Values for net spin moment per atom and formation energy of 12 crystals of space group P2_1 come from PBEsol calculations run in Quantum ESPRESSO 7.5. The mean atomic mass is not a computed result, it follows from the formula.

\begin{tabular}{lrrr}
\hline
crystal & net moment per atom (μB) & formation energy (eV/atom) & mean atomic mass (u) \\
\hline
MnAlFeAs & 0.8 & -0.242 & 53.2 \\
GaFe2P & 0.5 & -0.382 & 53.1 \\
Fe2SiGe & 0.5 & -0.374 & 53.1 \\
GaFe2N & 0.5 & -0.024 & 48.9 \\
FeCoSn2 & 0.3 & 0.101 & 88.0 \\
Cr2GaAs & 0.3 & -0.039 & 62.2 \\
FeCoSi2 & 0.2 & -0.655 & 42.7 \\
VMnSi2 & 0.2 & -0.514 & 40.5 \\
CoRuSi2 & 0.2 & -0.650 & 54.0 \\
HfVO4 & 0.2 & -2.920 & 48.9 \\
TiVO4 & 0.2 & -2.764 & 27.1 \\
Al2CoPt & 0.2 & -0.704 & 77.0 \\
\hline
\end{tabular}

The net spin moment per atom and the formation energy tend to move together: larger net spin moment per atom, higher formation energy. MnAlFeAs and FeCoSn2 go against this: MnAlFeAs has the larger net spin moment per atom (0.8 μB vs 0.3 μB), yet its formation energy is lower (-0.242 eV/atom vs 0.101 eV/atom). A further case is GaFe2P, whose net spin moment per atom of 0.5 μB is larger than the 0.3 μB of Cr2GaAs, even though its formation energy of -0.382 eV/atom is lower than the -0.039 eV/atom of Cr2GaAs. FeCoSn2 tops the table in formation energy with 0.101 eV/atom, while HfVO4 sits at the bottom with -2.920 eV/atom.